For 16 crystals that contain ruthenium, the table gives densities of states near the Fermi level. The values come from r2SCAN calculations run in the unnamed plane-wave code. Geometries come from a prior relaxation with PBEsol. The column of mean atomic mass is taken from the formulas alone.

| crystal | mean atomic mass (u) | DOS within 0.2 eV of the Fermi level (states/eV per atom) |
|---|---|---|
| HoRu2Sn2 (I4/mmm) | 120.90 | 1.359 |
| Mn3PtRu2Sb3 (P3m1) | 103.03 | 0.611 |
| CuRu3 (Cu3Au type) | 91.69 | 0.887 |
| TiTaAl2Ru4 (R-3m) | 85.88 | 0.535 |
| SrRuSe3 (Imma) | 85.12 | 0.793 |
| TiGaAgRu (I-4m2) | 81.63 | 0.570 |
| CoNiRu2 (Pmmm) | 79.94 | 1.066 |
| Co4Ru (C2/m) | 67.36 | 0.804 |
| CrRu3Si4 (R3) | 58.44 | 0.309 |
| CoRuSi2 (P2_1) | 54.04 | 0.072 |
| Al5Cu3Ru2 (C2/m) | 52.77 | 0.364 |
| RuWO5 (I4mm) | 52.13 | 0.359 |
| SrZnRuO4 (I4mm) | 45.44 | 0.439 |
| CoNiRuSi6 (P3m1) | 43.02 | 0.305 |
| Ni2RuSi6 (Immm) | 43.00 | 0.208 |
| SrCaRuO4 (I4mm) | 41.82 | 0.447 |

As a rule, the entries with a higher mean atomic mass are also those with a higher density of states near the Fermi level. CoRuSi2 and SrCaRuO4 go against this: CoRuSi2 has the higher mean atomic mass of the two (54.04 u against 41.82 u), yet its density of states near the Fermi level is lower, 0.072 states/eV per atom against 0.447 states/eV per atom.